## Computed surface energy and electron affinity for films that contain indium

I've put the surface energy and electron affinity of 11 films that contain indium into the table below. The figures come from PBEsol calculations run in VASP 6.6.1.

| crystal | crystal structure | film | surface energy (J/m²) | electron affinity (eV) |
|---|---|---|---|---|
| GaIn2SbAs2(11-20) | P3m1 | 8.6 Å | 0.4 | 3.967 |
| GaIn2Sb3(100) | I-4m2 | 9.0 Å | 0.5 | 4.052 |
| In5SbAs4(11-20) | R3m | 8.7 Å | 0.5 | 4.053 |
| Al3In2Sb5(11-20) | R3m | 8.9 Å | 0.5 | 4.084 |
| Ga2In3As5(11-20) | R3m | 8.4 Å | 0.5 | 3.985 |
| GaIn2As3(100) | Imm2 | 8.4 Å | 0.6 | 3.988 |
| Al2Ga2InAs5(100) | I-4m2 | 6.1 Å | 0.7 | 4.951 |
| In2O3(100) | Pbcn | 8.0 Å | 1.1 | 4.624 |
| LiInSi2O6(001) | C2/c | 5.1 Å | 1.3 | 4.734 |
| In6PN5(10-10) | P31m | 5.5 Å | 1.4 | 4.427 |
| Ga3InN4(010) | Cm | 4.9 Å | 1.7 | 4.612 |

- On the whole, crystals with a larger electron affinity also have a higher surface energy, though not without exceptions.
- Al2Ga2InAs5(100) has a larger electron affinity than In6PN5(10-10) (4.951 eV against 4.427 eV), but its surface energy, 0.7 J/m², is lower than that of In6PN5(10-10), 1.4 J/m².
- Al2Ga2InAs5(100) has the largest electron affinity in the table, at 4.951 eV, and GaIn2SbAs2(11-20) the smallest, at 3.967 eV.
- Averaged over the 4 crystals that contain antimony, the electron affinity is 4.039 eV. For the others it is 4.474 eV.